# Crystals of space group Pmmn: calculated band gaps

The table below lists the band gaps of 6 crystals of space group Pmmn, calculated with PBE0@PBE in GPAW 26.7.0. The structures were not relaxed with the method used for these calculations. They come from an earlier relaxation with PBE. The mean atomic mass column needs no calculation, since it is fixed by the formula of each crystal.

| crystal | mean atomic mass (u) | band gap (eV) |
|---|---|---|
| ZrHfSe4 | 97.60 | 1.9 |
| Y4AlInN6 | 48.46 | 2.8 |
| Ta2O5 | 63.13 | 4.8 |
| ZrHfS4 | 66.33 | 2.5 |
| CaCdF4 | 38.08 | 7.0 |
| ZrHfO4 | 55.62 | 6.9 |

Where the band gap is larger, the mean atomic mass is usually lower. Compare Ta2O5 and Y4AlInN6. The band gap of Ta2O5 (4.8 eV) is larger than that of Y4AlInN6 (2.8 eV), but the mean atomic mass of Ta2O5 (63.13 u) is higher than that of Y4AlInN6 (48.46 u). The largest band gap in the table, 7.0 eV, is found for CaCdF4. At the other end, ZrHfSe4 has the smallest band gap, 1.9 eV.